We calculated the work function, mean nearest-neighbour distance, density of states near the Fermi level and surface energy of 6 films that contain tungsten with rev-vdW-DF2, running the calculations in CP2K. The table gathers the results.

```
crystal      crystal structure    film  work function (eV)  mean nearest-neighbour distance (Å)  DOS within 0.2 eV of the Fermi level (states/eV per atom)  surface energy (J/m²)
NbW2(10-10)          CdI2 type   3.9 Å               4.558                                 2.50                                                       1.10                   3.55
WSi2(001)               I4/mmm  11.7 Å               4.668                                 2.58                                                       0.52                   2.70
WMo2(001)                 Fmmm  13.4 Å               4.720                                 2.69                                                       0.79                   3.11
WSiGe(110)                I4mm   4.6 Å               4.773                                 2.53                                                       0.87                   2.06
WMo(010)                  Cmmm   8.9 Å               4.942                                 2.68                                                       0.83                   3.34
WP2(100)                  C2/m  11.2 Å               5.039                                 2.42                                                       0.49                   1.83
```

Of all the crystals listed, NbW2(10-10) has the highest density of states near the Fermi level and WP2(100) the lowest density of states near the Fermi level, with 1.10 states/eV per atom and 0.49 states/eV per atom. Sort the rows by surface energy and the density of states near the Fermi level mostly climbs along with it, so a higher surface energy usually means a higher density of states near the Fermi level. Not every pair follows this rule. WMo2(001) has a higher surface energy than WSiGe(110) (3.11 J/m² against 2.06 J/m²), yet its density of states near the Fermi level is lower: 0.79 states/eV per atom against 0.87 states/eV per atom.